# Electron affinity, band gap and ionisation energy of films that contain tin

The table below lists the electron affinity, band gap and ionisation energy of 10 films that contain tin, all calculated with HSE06 in VASP. Before these calculations, all structures were relaxed with a different method, PBEsol.

\begin{tabular}{lrrrrr}
\hline
crystal & crystal structure & film & electron affinity (eV) & band gap (eV) & ionisation energy (eV) \\
\hline
SnC(11-20) & wurtzite & 3.6 Å, H-capped & 1.43 & 4.60 & 6.02 \\
Sn2TeS(11-20) & R-3m & 8.5 Å & 3.66 & 1.08 & 4.74 \\
TiSnS4(110) & Imma & 10.0 Å & 5.07 & 1.69 & 6.76 \\
Sn3N4(0001) & P6\_3/m & 3.4 Å & 4.56 & 2.29 & 6.85 \\
GeSnTeSe(010) & Cm & 10.4 Å & 3.93 & 0.83 & 4.76 \\
Si4GeSn(010) & Cm & 8.0 Å, H-capped & 3.20 & 1.91 & 5.12 \\
MgSnN2(11-20) & P3m1 & 6.8 Å & 4.49 & 1.41 & 5.90 \\
TiSnO4(010) & Cmmm & 13.3 Å & 4.97 & 3.47 & 8.43 \\
Si3Sn(11-20) & P3m1 & 4.0 Å, H-capped & 2.44 & 3.51 & 5.95 \\
SnPb2TeSe2(010) & Immm & 13.1 Å & 3.46 & 0.73 & 4.19 \\
\hline
\end{tabular}

The band gap ranges from 0.73 eV for SnPb2TeSe2(010) up to 4.60 eV for SnC(11-20). Crystals with a higher ionisation energy tend to have a larger band gap as well.

You can see an exception in TiSnS4(110) and Si3Sn(11-20): TiSnS4(110) has the higher ionisation energy of the two, 6.76 eV compared with 5.95 eV, and still its band gap (1.69 eV) is smaller than that of Si3Sn(11-20) (3.51 eV). Compare also Sn3N4(0001) with SnC(11-20). Although Sn3N4(0001) has the higher ionisation energy, 6.85 eV as opposed to 6.02 eV, the band gap of Sn3N4(0001) is smaller: 2.29 eV against 4.60 eV for SnC(11-20). In ionisation energy, MgSnN2(11-20) and Si3Sn(11-20) hardly differ (5.90 eV against 5.95 eV). In band gap, however, they do: 1.41 eV for MgSnN2(11-20), 3.51 eV for Si3Sn(11-20).